For 10 crystals that contain copper, the formation energy and density were calculated with LDA using SIESTA, and the results are collected in the table below.

```
crystal      structure  formation energy (eV/atom)  density (g/cm³)
CuO           P4_2/mmc                     −0.8005              6.4
Cu2Sn      cubic Laves                      0.0519              9.2
Cu2Ag      cubic Laves                      0.0706             10.1
Ni5CuSn6         P-3m1                     −0.1835              9.0
MgCuO2             R3m                     −1.7985              4.4
InCu2      cubic Laves                     −0.0188              9.5
KCuAs         P6_3/mmc                     −0.1585              4.3
YCu5            P6/mmm                     −0.2028              8.2
V3InCu3Pd         P4mm                      0.0458              8.9
CaZn3Cu2          Cmmm                     −0.2057              6.7
```

Taken as a whole, the table suggests that a higher formation energy usually accompanies a higher density. One departure from the trend involves CaZn3Cu2 and KCuAs. The density is 6.7 g/cm³ for CaZn3Cu2 and 4.3 g/cm³ for KCuAs, whereas the formation energy is −0.2057 eV/atom and −0.1585 eV/atom respectively, so the formation energy of CaZn3Cu2 is lower despite its higher density. The density ranges from 4.3 g/cm³ for KCuAs up to 10.1 g/cm³ for Cu2Ag.